For 12 crystals of space group Pmmm, I calculated the transverse speed of sound and maximum zone-centre phonon frequency without LO shift with PET-OMat-S in UPET 0.3.1. The results are in the table below.

```
crystal     transverse speed of sound (km/s)  max. phonon at Γ, no LO shift (cm⁻¹)
CdPb3Te3Se                               1.6                                120.16
TiTaPtRu                                 2.3                                263.45
Fe2CoCu                                  2.5                                278.57
Co3Ag                                    2.5                                252.41
FeNiPt2                                  2.7                                242.98
Fe2CoNi4Pt                               3.0                                262.06
Mn2CoNi5                                 3.2                                285.51
Ti8Si7Ge                                 3.4                                380.39
MnFeCo2                                  3.5                                266.69
VCr3N4                                   4.2                                562.28
Cr3NiC4                                  4.3                                695.00
YSc2InN4                                 4.3                                589.08
```

- Crystals with a higher maximum zone-centre phonon frequency without LO shift tend, on the whole, to have a higher transverse speed of sound as well.
- An exception can be seen in TiTaPtRu, whose maximum zone-centre phonon frequency without LO shift (263.45 cm⁻¹) is higher than that of FeNiPt2 (242.98 cm⁻¹), while its transverse speed of sound (2.3 km/s) is lower than that of FeNiPt2 (2.7 km/s).
- The highest maximum zone-centre phonon frequency without LO shift belongs to Cr3NiC4 (695.00 cm⁻¹), and the lowest maximum zone-centre phonon frequency without LO shift to CdPb3Te3Se (120.16 cm⁻¹).
- Although the maximum zone-centre phonon frequency without LO shift of TiTaPtRu and that of MnFeCo2 are almost equal, at 263.45 cm⁻¹ and 266.69 cm⁻¹, their transverse speed of sound differs clearly: 2.3 km/s against 3.5 km/s.